## Films that contain selenium: ionisation energy, electron affinity and minimum direct gap

The table below lists the calculated ionisation energy, electron affinity and minimum direct gap of 17 films that contain selenium, obtained with revPBE in GPAW. The crystal structures used here had previously been relaxed with PBE.

| crystal | crystal structure | film | ionisation energy (eV) | electron affinity (eV) | minimum direct gap (eV) |
|---|---|---|---|---|---|
| Y2Al2SeO5(11-20) | – | 11 Å, Se at the surface | 6.9 | 4.060 | 2.848 |
| Mg2Zn8Se5S5(11-20) | – | 8 Å, Se at the surface | 5.9 | 3.389 | 2.553 |
| NaBiSeS(11-20) | R3m | 4.1 Å | 4.8 | 2.675 | 2.389 |
| Zn3CdSe2S2(11-20) | P3m1 | 6.0 Å | 5.8 | 3.662 | 2.184 |
| MgPbSeS(11-20) | R3m | 8.1 Å | 5.1 | 3.082 | 2.143 |
| ZnCdSeS(11-20) | P3m1 | 8.2 Å | 5.9 | 3.931 | 1.985 |
| MgCd2Se3(10-10) | P6_3mc | 7.5 Å | 5.8 | 4.064 | 1.728 |
| Bi2SeO2(101) | I4/mmm | 11.2 Å | 4.5 | 3.108 | 1.549 |
| Sb4Te5Se(010) | C2/m | 4.2 Å | 4.6 | 3.173 | 1.483 |
| GaPSe4(100) | I-4 | 12.0 Å | 5.4 | 4.093 | 1.424 |
| CdSe(110) | zinc blende | 8.8 Å | 5.7 | 4.231 | 1.420 |
| SnPb4Te4Se(100) | Imm2 | 9.1 Å | 4.3 | 3.473 | 0.842 |
| Hg2TeSe(11-20) | P3m1 | 9.1 Å | 5.2 | 4.420 | 0.825 |
| Pb5Te2Se3(100) | C2/m | 6.5 Å | 4.2 | 3.849 | 0.586 |
| Hg5Te3Se2(100) | C2 | 15.4 Å | 5.2 | 4.746 | 0.518 |
| Cd2SeS(11-20) | R-3m | 7.9 Å | 5.1 | 4.759 | 0.332 |
| SnSe2(001) | Fd-3m | 11.1 Å | 5.6 | 5.261 | 0.315 |

If the rows are compared pairwise, the one with the larger minimum direct gap usually has the smaller electron affinity. Y2Al2SeO5(11-20) runs against this trend. Its minimum direct gap is larger than that of Bi2SeO2(101) (2.848 eV against 1.549 eV), yet its electron affinity is larger (4.060 eV against 3.108 eV). The electron affinity ranges from 2.675 eV for NaBiSeS(11-20) up to 5.261 eV for SnSe2(001).